The table lists effective electron mass and maximum zone-centre phonon frequency without LO shift for 13 crystals that contain sulfur. All values were calculated at the PBE+D3 level with CP2K.

| crystal | structure | electron mass (mₑ) | max. phonon at Γ, no LO shift (cm⁻¹) |
|---|---|---|---|
| Zn3Bi2S2Cl8 | C2/m | 0.74 | 389.7 |
| Al2SeS | P-6m2 | 0.51 | 482.1 |
| Al2SeS | R3m | 0.47 | 477.4 |
| LiSbS2 | R-3m | 0.27 | 294.2 |
| Al2CuAgS4 | I-4 | 0.21 | 454.5 |
| ZnIn2S4 | I-4 | 0.18 | 326.6 |
| GaInS2 | R3m | 0.16 | 322.5 |
| GaInS2 | P6_3mc | 0.15 | 318.2 |
| CdS | wurtzite | 0.12 | 291.4 |
| In2SeS | R3m | 0.10 | 262.4 |
| In2SeS | P-3m1 | 0.09 | 270.8 |
| In2SeS | P-6m2 | 0.09 | 270.0 |
| Cd2SeS | R3m | 0.08 | 259.4 |

On the whole, the effective electron mass is larger in crystals whose maximum zone-centre phonon frequency without LO shift is higher. The tendency does not hold for Al2SeS (R3m) compared with Zn3Bi2S2Cl8. Al2SeS (R3m) has the higher maximum zone-centre phonon frequency without LO shift, 477.4 cm⁻¹ against 389.7 cm⁻¹. Its effective electron mass of 0.47 mₑ is still smaller than the 0.74 mₑ of Zn3Bi2S2Cl8.